This table gives calculated volume per atom and density for 14 crystals of four elements. The method is GFN1-xTB, and the program is tblite 0.8.0. The mean atomic mass in the table follows from the formula alone and needs no calculation.

| crystal | volume per atom (Å³) | mean atomic mass (u) | density (g/cm³) |
|---|---|---|---|
| In5SbAs3P (R3m) | 28.9 | 95 | 5.46 |
| In4SbAs2P (Cm) | 28.4 | 95 | 5.57 |
| Ga4In2SbAs5 (P3m1) | 25.6 | 84 | 5.44 |
| AlGa2In3As6 (P3m1) | 25.0 | 80 | 5.31 |
| AlGa4In3P8 (Pm) | 23.4 | 56 | 3.98 |
| Al3InAsP3 (Amm2) | 22.6 | 45 | 3.34 |
| Al2Ga4As3P3 (P1) | 22.6 | 54 | 3.99 |
| WMoSe2S2 (Cm) | 18.2 | 84 | 7.63 |
| TaSi3Ge3C (Pmm2) | 15.5 | 62 | 6.62 |
| AlB4AsP4 (Imm2) | 13.8 | 27 | 3.24 |
| HfSi4GeC6 (P3m1) | 12.2 | 36 | 4.93 |
| Ti2V2CN (C2/m) | 11.1 | 37 | 5.59 |
| Ti4MoCN4 (Imm2) | 9.3 | 36 | 6.35 |
| Ti6VC2N5 (R3m) | 9.0 | 31 | 5.67 |

- The largest volume per atom belongs to In5SbAs3P (28.9 Å³), the smallest volume per atom to Ti6VC2N5 (9.0 Å³).
- Crystals with a larger volume per atom mostly have a higher mean atomic mass as well.
- The tendency does not hold for AlGa4In3P8 and WMoSe2S2. The volume per atom of AlGa4In3P8 is larger (23.4 Å³ against 18.2 Å³), but its mean atomic mass is lower (56 u against 84 u).
- Averaged over the 5 crystals that contain carbon, the volume per atom is 11.4 Å³. For the remaining crystals it is 23.2 Å³.